We calculated the band gap, formation energy, mean nearest-neighbour distance and density of 10 crystals that contain scandium with WC, running the calculations in GPAW. The table gathers the results.

```
crystal      structure  band gap (eV)  formation energy (eV/atom)  mean nearest-neighbour distance (Å)  density (g/cm³)
ScTaO4           I-4m2          2.671                       -3.23                                1.991            6.127
ScN           P6_3/mmc          0.341                       -1.94                                2.131            3.726
ScPdSb    half-Heusler          0.283                       -1.08                                2.726            7.268
LiSc2Rh        Heusler          0.000                       -0.54                                2.814            4.832
Sc3C2I           P-3m1          0.162                       -0.81                                2.411            4.791
Sc3C2F           P-3m1          0.345                       -1.38                                2.261            3.833
ScB2            P6/mmm          0.000                       -0.89                                2.040            3.745
Sc2Pd2Pb        P4/mbm          0.000                       -0.80                                2.801            8.871
ScPdAs    half-Heusler          0.491                       -1.07                                2.626            6.737
LiSc2Co        Heusler          0.000                       -0.16                                2.754            4.021
```

In this table, formation energy and band gap tend to pull against each other, with a higher formation energy in most cases pairing with a smaller band gap. The trend breaks for ScPdAs and ScN: ScPdAs has a higher formation energy (-1.07 eV/atom, against -1.94 eV/atom for ScN), but the band gap of ScPdAs is larger, at 0.491 eV against 0.341 eV.

As a rule, band gaps from WC come out smaller than the measured ones.